### The density of states near the Fermi level and Young's modulus of crystals of three elements

In the following table you will find 17 crystals of three elements together with their density of states near the Fermi level and Young's modulus. All of these numbers were calculated with rev-vdW-DF2 in VASP 6.6.1.

| crystal | structure | DOS within 0.2 eV of the Fermi level (states/eV per atom) | Young's modulus (GPa) |
|---|---|---|---|
| TaCrS4 | P-6m2 | 0.427 | 79 |
| NbTeSe | P6_3mc | 1.018 | 52 |
| PtTeO | P3m1 | 0.096 | 63 |
| FeCoTe2 | P-4m2 | 0.693 | 65 |
| TiTaS4 | P-3m1 | 0.370 | 83 |
| TaPtSe4 | P-3m1 | 0.392 | 62 |
| CdFeO2 | P4/mmm | 0.556 | 121 |
| AgAuS2 | C2/m | 0.123 | 35 |
| LiPd2Sn | Heusler | 0.400 | 65 |
| WSnSe4 | P-6m2 | 0.332 | 43 |
| Cd3Te2Se | P-3m1 | 0.423 | 59 |
| ReSeS | R3m | 0.760 | 59 |
| Ni2SeS | P4mm | 1.173 | 38 |
| MgCdO2 | P4/nmm | 0.125 | 170 |
| Cd2TeSe | P4/mmm | 0.337 | 66 |
| Cu2SeS | P4mm | 0.742 | 35 |
| Fe2SeS | P4mm | 0.630 | 69 |

Of the crystals in the table, 3 contain oxygen. Their mean Young's modulus is 118 GPa, while the others average 58 GPa. There is no clear tendency linking the Young's moduli and the densities of states near the Fermi level of these crystals.